For 10 crystals that contain sulfur, I computed the band gap and mean nearest-neighbour distance with Quantum ESPRESSO at the PBEsol level, and the results are collected in the following table.

| crystal | band gap (eV) | mean nearest-neighbour distance (Å) |
|---|---|---|
| Mg3FeS8 (R-3) | 0.2 | 2.2346 |
| Mg3Te2S (P3m1) | 1.6 | 2.6102 |
| Na2MgSeS (I2_12_12_1) | 2.4 | 2.6581 |
| Mn2Co3S2 (R-3m) | 0.0 | 2.2141 |
| Cu4TeSeS2 (P-6m2) | 0.0 | 2.4787 |
| Mg3CdTe2S2 (Cmm2) | 1.3 | 2.5635 |
| BaCoS2 (P4/nmm) | 0.0 | 2.4496 |
| ZnCd2Se2S (Cm) | 0.7 | 2.4839 |
| CuS (P4_2/mmc) | 0.0 | 2.2661 |
| Cd2HgS3 (Imm2) | 0.4 | 2.5293 |

Where one crystal has a larger band gap than another, its mean nearest-neighbour distance is in most cases larger too. Compared with Cu4TeSeS2, Mg3FeS8 has a larger band gap, 0.2 eV against 0.0 eV. Its mean nearest-neighbour distance, however, is smaller: 2.2346 Å for Mg3FeS8 and 2.4787 Å for Cu4TeSeS2. Calculations with PBEsol generally give band gaps below the measured values.